Survey of mean nearest-neighbour distance and density of states near the Fermi level across crystals that contain molybdenum

Calculations with PBE in CP2K 2026.2 provided the mean nearest-neighbour distance and density of states near the Fermi level of 11 crystals that contain molybdenum, which are presented in the following table.

| crystal | structure | mean nearest-neighbour distance (Å) | DOS within 0.2 eV of the Fermi level (states/eV per atom) |
|---|---|---|---|
| NbCo3Ru3Mo | Pm | 2.5909 | 0.917 |
| Ag2Pt2WMo3 | Pmm2 | 2.7451 | 0.570 |
| Hf2WMoN4 | C2/m | 2.2143 | 0.253 |
| MoN | WC type | 2.1923 | 0.559 |
| TaNbMo2 | Heusler | 2.8011 | 0.609 |
| Mo4BP2C | P-3m1 | 2.2696 | 0.684 |
| W4Mo | C2/m | 2.7460 | 0.479 |
| TiRe2Mo | Heusler | 2.7061 | 0.401 |
| IrMo | R-3m | 2.7594 | 0.827 |
| TiMo2 | Fmmm | 2.7021 | 1.059 |
| WMoGe4 | P4/mmm | 2.7078 | 0.290 |

With a mean nearest-neighbour distance of 2.8011 Å, TaNbMo2 stands at the top of the set. MoN stands at the bottom, with 2.1923 Å. No clear relation between density of states near the Fermi level and mean nearest-neighbour distance is apparent in this table. Although Ag2Pt2WMo3 and MoN are close in density of states near the Fermi level, at 0.570 states/eV per atom and 0.559 states/eV per atom, their mean nearest-neighbour distance differs markedly, being 2.7451 Å and 2.1923 Å respectively.